Maximum zone-centre phonon frequency without LO shift, volume per atom and minimum direct gap of crystals of three elements

Here we look at 10 crystals of three elements. For each one, PBE+D3(BJ) calculations in GPAW gave the maximum zone-centre phonon frequency without LO shift, volume per atom and minimum direct gap shown in the table.

```
crystal   structure  max. phonon at Γ, no LO shift (cm⁻¹)  volume per atom (Å³)  minimum direct gap (eV)
Ga2TeSe       P-6m2                                   297                 27.29                    0.183
AsPSe3         C2/m                                   335                 21.67                    0.347
TiBrN          Pmmn                                   645                 18.07                    0.605
ZnCdSe2        P3m1                                   212                 25.40                    0.734
Ga2AsP         P3m1                                   359                 21.86                    0.854
Mo4TeSe7         Pm                                   347                 20.23                    0.960
In2SeS       P2_1/m                                   286                 24.42                    1.211
WTeSe        P6_3mc                                   280                 21.80                    1.395
MoSeS           R3m                                   438                 18.27                    1.652
CdHgBr4       P-4m2                                   188                 33.13                    1.760
```

Where the volume per atom is larger, the maximum zone-centre phonon frequency without LO shift is usually lower. Not every pair follows this. For Ga2TeSe and WTeSe the volume per atom is 27.29 Å³ and 21.80 Å³, and the maximum zone-centre phonon frequency without LO shift is 297 cm⁻¹ and 280 cm⁻¹, so Ga2TeSe has the larger volume per atom but the higher maximum zone-centre phonon frequency without LO shift.